Values of densities of states near the Fermi level for 11 crystals that contain hafnium follow. They were calculated with r2SCAN+rVV10 in VASP. Structures were relaxed beforehand with PBE. Unlike the other columns, the mean atomic mass is taken from the formula.

```
crystal,structure,DOS within 0.2 eV of the Fermi level (states/eV per atom),mean atomic mass (u)
HfTa2C3,Immm,0.265,96.07
Ba3Hf3Al2O2,P-4m2,0.470,103.34
Hf6GaPb,Pm-3,0.973,168.48
Zr2HfCN2,Immm,0.256,66.83
Ba3Hf3Al2C2,P-4m2,0.469,102.54
Hf4CN,Cmmm,0.408,123.33
HfMoN2,P-3m1,0.272,75.61
ZrHf2CN2,P-3m1,0.263,81.37
ZrHf2CN2,Imm2,0.253,81.37
HfSnS4,Cmmm,0.040,70.91
HfNi2,cubic Laves,0.553,98.63
```

Crystals with a higher density of states near the Fermi level mostly have a higher mean atomic mass. Compared with Hf4CN, HfNi2 has the higher density of states near the Fermi level (0.553 states/eV per atom against 0.408 states/eV per atom), yet its mean atomic mass of 98.63 u is lower than the 123.33 u of Hf4CN. Hf6GaPb has the highest density of states near the Fermi level (0.973 states/eV per atom), HfSnS4 the lowest density of states near the Fermi level (0.040 states/eV per atom).